## Computed lattice parameter c, net spin moment per atom and mean nearest-neighbour distance for crystals of space group P-62m that contain palladium

We report here the lattice parameter c, net spin moment per atom and mean nearest-neighbour distance of 7 crystals of space group P-62m that contain palladium, as calculated at the PBEsol level in VASP.

\begin{tabular}{lrrr}
\hline
crystal & c (Å) & net moment per atom (μB) & mean nearest-neighbour distance (Å) \\
\hline
SmCdPd & 4.12 & 2.0 & 2.891 \\
CoPdSi & 3.59 & 0.1 & 2.327 \\
NdCdPd & 4.06 & 1.2 & 2.892 \\
PdRuSi & 3.67 & 0.1 & 2.403 \\
MnPdSi & 3.59 & 0.8 & 2.397 \\
MnPdGe & 3.03 & 1.1 & 2.546 \\
CeCdPd & 3.97 & 0.2 & 2.869 \\
\hline
\end{tabular}

Broadly speaking, the mean nearest-neighbour distance follows the lattice parameter c: where one is larger, the other is usually larger. CoPdSi and MnPdGe depart from this pattern: with 3.59 Å against 3.03 Å, CoPdSi has the larger lattice parameter c, yet its mean nearest-neighbour distance of 2.327 Å is smaller than the 2.546 Å found for MnPdGe. The largest lattice parameter c in the table is that of SmCdPd (4.12 Å), and the smallest is that of MnPdGe (3.03 Å).